Calculated density of states near the Fermi level and change in volume per atom of bromine-doped crystals

Here we look at 18 bromine-doped crystals. For each one, the density of states near the Fermi level and change in volume per atom were calculated with r2SCAN+D3(BJ), using the unnamed code.

```
crystal,crystal structure,defect,DOS within 0.4 eV of the Fermi level (states/eV per atom),change in volume (%)
V2Se,P4/nmm,"Br-doped, cell of 24 atoms",0.761,1.14
Zr3Te2,I4/mmm,"Br-doped, cell of 25 atoms",0.558,-0.72
ZrMo3Te8,Pm,"Br-doped, cell of 24 atoms",0.484,3.16
Hf3WSe8,Pmm2,"Br-doped, cell of 24 atoms",0.465,-0.22
TaS2,R-3m,"Br-doped, cell of 24 atoms",0.458,2.04
Bi3Se4,R-3m,"Br-doped, cell of 28 atoms",0.402,1.00
Pt4Te7S,P3m1,"Br-doped, cell of 36 atoms",0.368,0.18
NbWSeS3,Cm,"Br-doped, cell of 24 atoms",0.364,-0.16
VMo3Te8,Pm,"Br-doped, cell of 24 atoms",0.343,0.35
TiMo3Te2Se6,Imm2,"Br-doped, cell of 24 atoms",0.303,-0.89
Pt5Te2Se8,P-3m1,"Br-doped, cell of 45 atoms",0.274,1.16
HfTe2,CdI2 type,"Br-doped, cell of 27 atoms",0.266,-0.55
W3MoTe4S4,Pm,"Br-doped, cell of 24 atoms",0.263,2.19
Sn2TeSeS2,Cm,"Br-doped, cell of 24 atoms",0.222,2.83
TaPt3Se4S4,P3m1,"Br-doped, cell of 36 atoms",0.190,0.91
PdPt5Se12,C2/m,"Br-doped, cell of 36 atoms",0.187,0.48
AuSe,C2/m,"Br-doped, cell of 24 atoms",0.176,1.42
TaMo3Se2S6,Pm,"Br-doped, cell of 24 atoms",0.146,1.19
```

If you compare the change in volume per atom with the density of states near the Fermi level, you will not find any clear pattern here. Of the crystals in the table, Br-doped ZrMo3Te8 has the largest change in volume per atom, at 3.16 %, and Br-doped TiMo3Te2Se6 has the smallest, at -0.89 %. The change in volume per atom of Br-doped V2Se is 1.14 %, very close to the 1.16 % of Br-doped Pt5Te2Se8. Their density of states near the Fermi level, on the other hand, is quite different, at 0.761 states/eV per atom and 0.274 states/eV per atom.